Computed volume per atom and density for crystals that contain platinum

Below are 14 crystals that contain platinum with their volume per atom and density. The values come from calculations with PBE, run in VASP 6.6.1. Unlike the other values, the mean atomic mass follows directly from the formula.

| crystal | volume per atom (Å³) | density (g/cm³) | mean atomic mass (u) |
|---|---|---|---|
| PtRh2 (R-3m) | 14.63 | 15.16 | 133.63 |
| Pt2Te (rutile) | 23.62 | 12.13 | 172.59 |
| PdPt2Se3 (P-3m1) | 18.68 | 10.87 | 122.25 |
| VPtSe2 (P4/mmm) | 16.64 | 10.08 | 100.99 |
| Pt2IrSi4 (P-6m2) | 16.86 | 9.78 | 99.25 |
| AgPtTe2 (I-4m2) | 26.19 | 8.85 | 139.54 |
| YSc2Pt2 (P-3m1) | 22.10 | 8.55 | 113.80 |
| PtTeSe3 (R32) | 25.20 | 7.38 | 111.92 |
| AgPtC2N2 (Immm) | 14.57 | 6.74 | 59.16 |
| Nb2PtSe5 (C2/c) | 24.96 | 6.45 | 96.97 |
| PtWSe4 (I-42m) | 30.15 | 6.38 | 115.80 |
| InPtB4 (P4/mmm) | 15.39 | 6.35 | 58.86 |
| MgPtS3 (P-6m2) | 21.72 | 4.83 | 63.11 |
| Al2Pt (P-62m) | 28.80 | 4.79 | 83.01 |

Most pairs of crystals follow one pattern. The one with the higher mean atomic mass also has the higher density. Compare PtWSe4 and Pt2IrSi4. The mean atomic mass is higher for PtWSe4 (115.80 u) than for Pt2IrSi4 (99.25 u). The density is lower for PtWSe4 (6.38 g/cm³) than for Pt2IrSi4 (9.78 g/cm³). PtWSe4 is less dense than Pt2IrSi4, although its atoms are heavier. The reason is the room they take. The volume per atom is 30.15 Å³ for PtWSe4, against 16.86 Å³ for Pt2IrSi4. Density is mean atomic mass over volume per atom. Of these crystals, PtRh2 has the highest density, at 15.16 g/cm³. Al2Pt has the lowest density, at 4.79 g/cm³.